### Calculated maximum atomic spin moments for crystals that contain iron

The table lists maximum atomic spin moments for 8 crystals that contain iron, calculated with PW91 in FLEUR. Before these runs, all structures were relaxed using PBEsol. Only the mean atomic mass is not computed here. It is derived from the formula.

| crystal | mean atomic mass (u) | max. spin moment of an atom (μB) |
|---|---|---|
| VFe (CsCl type) | 53.4 | 0.9 |
| Fe2CoPt2Ru3 (Pmm2) | 108.0 | 2.7 |
| FeNiB2 (Amm2) | 34.0 | 1.0 |
| Fe2CoNi3Pt2 (Pmm2) | 92.1 | 2.9 |
| Fe3Ag4Pd3Pt2 (P2/m) | 109.0 | 3.2 |
| Fe2CoNi4Pt (Pmmm) | 75.1 | 2.8 |
| BiFeO3 (R3m) | 62.6 | 2.7 |
| FeWSi2 (Amm2) | 74.0 | 1.0 |

In most cases a larger maximum atomic spin moment comes with a higher mean atomic mass. Not every pair follows this. For Fe2CoNi4Pt the maximum atomic spin moment is 2.8 μB, for Fe2CoPt2Ru3 it is 2.7 μB, yet the mean atomic mass of Fe2CoNi4Pt, at 75.1 u, is lower than the 108.0 u of Fe2CoPt2Ru3. Of the entries, 4 contain platinum. Their maximum atomic spin moment averages 2.9 μB, that of the others 1.4 μB. The maximum atomic spin moment spans 0.9 μB (VFe) to 3.2 μB (Fe3Ag4Pd3Pt2).